# Table of change in volume per atom and distance to the site's neighbours for lanthanum-doped crystals

This entry records change in volume per atom and distance to the site's neighbours of 9 lanthanum-doped crystals. The values were calculated with MACE-MPA-0+D3(BJ), using MACE 0.3.16.

| crystal | crystal structure | defect | change in volume (%) | mean distance to neighbours (Å) |
|---|---|---|---|---|
| BaSrZrHfO6 | P4/mmm | La-doped, cell of 40 atoms | 4.1 | 2.28 |
| ZrHfO4 | P-4m2 | La-doped, cell of 24 atoms | 5.9 | 2.40 |
| Sr3Ti2O7 | I4/mmm | La-doped, cell of 24 atoms | 0.0 | 2.74 |
| ScAgP2S6 | P-31c | La-doped, cell of 40 atoms | 3.1 | 2.85 |
| Ce2ZrS6 | P-3m1 | La-doped, cell of 36 atoms | 0.4 | 2.91 |
| HfSe2 | CdI2 type | La-doped, cell of 27 atoms | 4.6 | 2.92 |
| SrSe | I4/mmm | La-doped, +3% biaxial strain in the (001) plane, cell of 32 atoms | −0.5 | 3.08 |
| BaCu2S2 | I4/mmm | La-doped, cell of 25 atoms | −2.5 | 3.14 |
| Ba3Sc2S6 | I4/mmm | La-doped, cell of 33 atoms | −1.3 | 3.42 |

The change in volume per atom ranged from −2.5 % for La-doped BaCu2S2 to 5.9 % for La-doped ZrHfO4. In most pairs of crystals, the one with the larger change in volume per atom had the smaller distance to the site's neighbours. La-doped HfSe2 and La-doped Sr3Ti2O7 did not fit the tendency. La-doped HfSe2 had the larger change in volume per atom, 4.6 % against 0.0 %, and still the larger distance to the site's neighbours, 2.92 Å against 2.74 Å. Of the crystals listed, 3 contain hafnium. Their mean change in volume per atom was 4.9 %, that of the others −0.1 %.